The table lists change in volume per atom and distance to the site's neighbours for 13 point defects in crystals that contain arsenic, all calculated with r2SCAN in the unnamed plane-wave code.

```
crystal     crystal structure                                                             defect  change in volume (%)  mean distance to neighbours (Å)
Ga4SbAsP2                 R3m                                         Si-doped, cell of 32 atoms                  -0.6                             2.36
ZnSnAs2                 I-42d                                         In-doped, cell of 32 atoms                   2.5                             2.64
In2AsP                   P3m1                                                           8.33% Si                  -0.1                             2.57
Ga2AsN                    R3m                                         Si-doped, cell of 28 atoms                  -0.9                             2.31
Al2AsP                   P3m1                                         Ge-doped, cell of 48 atoms                   0.3                             2.48
Ga2InSbAs2               Imm2  Si-doped, −1% biaxial strain in the (001) plane, cell of 30 atoms                   0.2                             2.46
AlGa2InAs4                R3m                                         Ru-doped, cell of 48 atoms                  -0.2                             2.39
Cu3AsSe4                I-42m                                          S-doped, cell of 32 atoms                  -1.0                             2.28
Al4AsP3                  Amm2                                          S-doped, cell of 48 atoms                  -0.4                             2.45
InAs              zinc blende                                         Ti-doped, cell of 32 atoms                  -0.7                             2.53
RbCd4As3                 R-3m                                                            16.7% C                  -4.8                             2.47
CaFe2As2               I4/mmm                                         Ru-doped, cell of 25 atoms                   1.3                             2.37
In7Sb3As4                  C2                                         Ge-doped, cell of 28 atoms                  -1.7                             2.63
```

Sorting by change in volume per atom gave no clear order in distance to the site's neighbours. A mean distance to the site's neighbours of 2.38 Å was found for the 4 crystals that contain gallium, and of 2.49 Å for the others. At the top of the range in distance to the site's neighbours stood In-doped ZnSnAs2 with 2.64 Å, and at the bottom S-doped Cu3AsSe4 with 2.28 Å.